**A table of volume per atom and net spin moment per atom for crystals that contain bromine**

We calculated the volume per atom and net spin moment per atom of 9 crystals that contain bromine with rev-vdW-DF2, using VASP 6.6.1, and collected the results in the table below.

| crystal | volume per atom (Å³) | net moment per atom (μB) |
|---|---|---|
| Mn2As3P2BrCl2 (Cm) | 21.63 | 0.87 |
| FeNi2Br6 (C2/m) | 23.64 | 0.89 |
| Cr2PIBr2 (Pmm2) | 24.41 | 1.00 |
| MnIrBr6 (C2/c) | 26.79 | 0.50 |
| CrGaS2Br2 (Pmm2) | 22.71 | 0.50 |
| CdNi2Br6 (C2/m) | 25.27 | 0.44 |
| TiIrBr6 (C2/c) | 26.72 | 0.12 |
| CrAsBr (P3m1) | 21.79 | 0.68 |
| Mn2PBr (P3m1) | 21.45 | 0.04 |

The volume per atom does not follow the net spin moment per atom in any clear way. Cr2PIBr2 has the largest net spin moment per atom in the table, at 1.00 μB. Mn2PBr has the smallest net spin moment per atom, at 0.04 μB.